The numbers below are calculated, not measured. They give formation energy and volume per atom for 14 crystals that contain lanthanum, from MACE-MPA-0 runs in MACE 0.3.16.

```
crystal,formation energy (eV/atom),volume per atom (Å³)
La3In4Cl (I4/mcm),-0.87,28.707
LaCuPb (P6_3/mmc),-0.41,25.733
La2Hg3Pt3 (Amm2),-0.63,23.709
LaMnSi (P4/nmm),-0.54,20.990
LaYAu2O4 (P-3m1),-2.33,18.303
NaLaO2 (R-3m),-2.78,16.563
LaBiO3 (P-3m1),-2.48,16.151
LaY3O6 (R-3),-3.63,15.626
LaYSc2O6 (R3),-3.53,14.836
LaAsO3 (P2_1/m),-2.60,14.618
LaYTa2O8 (P2),-3.42,13.438
La2ScRuO6 (P4/mmm),-2.80,13.047
KLaTi2O6 (Amm2),-3.20,12.276
LaTaSi2O8 (I-4),-3.00,10.956
```

If you sort by formation energy, the volume per atom mostly rises along with it. A higher formation energy tends to mean a larger volume per atom. It doesn't hold for every pair. La2ScRuO6 has a formation energy of -2.80 eV/atom and LaY3O6 one of -3.63 eV/atom. Still, the volume per atom of La2ScRuO6 (13.047 Å³) is smaller than that of LaY3O6 (15.626 Å³). LaY3O6 has the lowest formation energy here, -3.63 eV/atom. At the other end is LaCuPb, with -0.41 eV/atom. Group the crystals by whether they contain oxygen. The 10 that do have a mean formation energy of -2.98 eV/atom. The others come to -0.61 eV/atom.